Calculated values of gap between filled and empty levels, distance to the site's neighbours and change in volume per atom across point defects in crystals that contain silicon

For 10 point defects in crystals that contain silicon, we calculated the gap between filled and empty levels, distance to the site's neighbours and change in volume per atom with r2SCAN+D3(BJ), using the unnamed code, and the results are collected in the table below.

\begin{tabular}{lrrrrr}
\hline
crystal & crystal structure & defect & gap between filled and empty levels (eV) & mean distance to neighbours (Å) & change in volume (\%) \\
\hline
ZrSiS & P4/nmm & 12.5\% Ga & 0.00 & 2.674 & 0.48 \\
BaSi2 & P4\_332 & In-doped, cell of 24 atoms & 0.00 & 2.635 & 2.52 \\
ZnSiP2 & I-42d & 25\% Sn & 1.53 & 2.468 & 4.68 \\
ZnAg2SiS4 & Pc & As-doped, cell of 32 atoms & 0.50 & 2.456 & 0.77 \\
SiSe2 & Ibam & V-doped, cell of 36 atoms & 0.99 & 2.339 & -0.18 \\
CdCu2SiS4 & Pmn2\_1 & Ge-doped, cell of 32 atoms & 1.32 & 2.231 & 0.88 \\
SiB3 & Imma & Bi-doped, cell of 64 atoms & 0.00 & 2.200 & 2.23 \\
Si3SnO8 & Immm & Bi-doped, cell of 48 atoms & 0.15 & 2.099 & 2.00 \\
HfSiC2 & P3m1 & N-doped, cell of 36 atoms & 0.00 & 2.068 & -0.36 \\
Si2GeN4 & Imma & O-doped, cell of 28 atoms & 0.00 & 2.010 & 1.05 \\
\hline
\end{tabular}

Within this table, the gap between filled and empty levels and the distance to the site's neighbours show no clear relation to each other.